For 8 crystals that contain zinc, the volume per atom and maximum zone-centre phonon frequency without LO shift below were calculated with PBE in the unnamed code.

```
crystal    structure  volume per atom (Å³)  max. phonon at Γ, no LO shift (cm⁻¹)
ZnPbTe2        P-4m2                  38.2                                 146.7
ZnIn            Pmma                  21.8                                 156.9
ZnPbTeSe         R3m                  34.9                                 175.7
RbZn4As3      P4/mmm                  23.3                                 217.0
TiZnCu2S4        I-4                  19.3                                 389.3
MgZn3O4        I-42m                  12.3                                 515.4
InGaZnO4         R3m                  12.1                                 602.4
ZnSnO3          P2/c                  11.7                                 650.9
```

As a tendency, the volume per atom is smaller where the maximum zone-centre phonon frequency without LO shift is higher. ZnPbTeSe and ZnIn go against it. Although the maximum zone-centre phonon frequency without LO shift of ZnPbTeSe (175.7 cm⁻¹) is higher than that of ZnIn (156.9 cm⁻¹), its volume per atom (34.9 Å³) is larger than the 21.8 Å³ of ZnIn. Averaged over the 3 crystals that contain oxygen, the volume per atom is 12.0 Å³, against 27.5 Å³ for the others.